This table holds 9 crystals that contain scandium. Each row gives the mean nearest-neighbour distance and band gap, calculated with PBE in VASP.

```
crystal     structure  mean nearest-neighbour distance (Å)  band gap (eV)
LaScO3            R3c                                2.149           4.20
ScNbO4         Cmc2_1                                1.943           2.95
La2LuScO6      P4/mmm                                2.225           2.32
ScInO3             Cm                                2.080           2.24
Sr2ScTaO6        Amm2                                2.129           1.64
Sc2GaInN4        Fmmm                                2.212           1.44
ScZn2AuPd4       R-3m                                2.703           0.00
Sc2AlP3         P-6m2                                2.627           0.00
CaMg4Sc         P-6m2                                3.128           0.00
```

Crystals with a larger band gap mostly have a smaller mean nearest-neighbour distance. An exception is LaScO3 against ScInO3: LaScO3 has the larger band gap of the two (4.20 eV against 2.24 eV), yet its mean nearest-neighbour distance of 2.149 Å is larger than that of ScInO3 (2.080 Å). We see the same break with La2LuScO6 and Sr2ScTaO6. For La2LuScO6, the band gap is 2.32 eV and the mean nearest-neighbour distance is 2.225 Å. For Sr2ScTaO6, the band gap is 1.64 eV and the mean nearest-neighbour distance is 2.129 Å. So La2LuScO6 has the larger band gap, yet its mean nearest-neighbour distance is larger. ScNbO4 shows the smallest mean nearest-neighbour distance, 1.943 Å. CaMg4Sc shows the largest, 3.128 Å.

As a rule, PBE underestimates band gaps compared with measurement.